The table below gives the mean nearest-neighbour distance and surface energy of 14 films with (100) faces, calculated with MACE-MPA-0 in MACE 0.3.16.

```
crystal         crystal structure    film  mean nearest-neighbour distance (Å)  surface energy (J/m²)
SiGeO4(100)                  Cmmm  15.2 Å                                1.799                  1.127
RuB2(100)                    Pmmn   7.1 Å                                1.866                  2.407
ZrGeO4(100)                  Cmmm   9.8 Å                                1.930                  0.775
Al3AsN2(100)                 Imm2   9.9 Å                                1.968                  1.079
Ge4Se5S3(100)                  C2   5.1 Å                                2.299                  0.309
HfCoNiSi2(100)              I-4m2   7.5 Å                                2.341                  2.174
CoNiSiGe(100)                P2_1  13.7 Å                                2.346                  1.008
HfNiSi2(100)               Pmn2_1   7.7 Å                                2.426                  1.519
Al2CoCu(100)               Pmn2_1   8.2 Å                                2.449                  1.379
TiPtSi2(100)               Pmn2_1   4.0 Å                                2.487                  1.167
Pt3Te2Se4(100)               C2/m  10.1 Å                                2.531                  0.600
W5Mo2(100)                   Fmmm   4.7 Å                                2.638                  3.877
HfSiTe(100)                P4/nmm   3.7 Å                                2.740                  1.099
BiSbTe3(100)                 Immm   9.1 Å                                2.988                  0.156
```

In this table, the mean nearest-neighbour distance and the surface energy do not appear to be related in any clear way.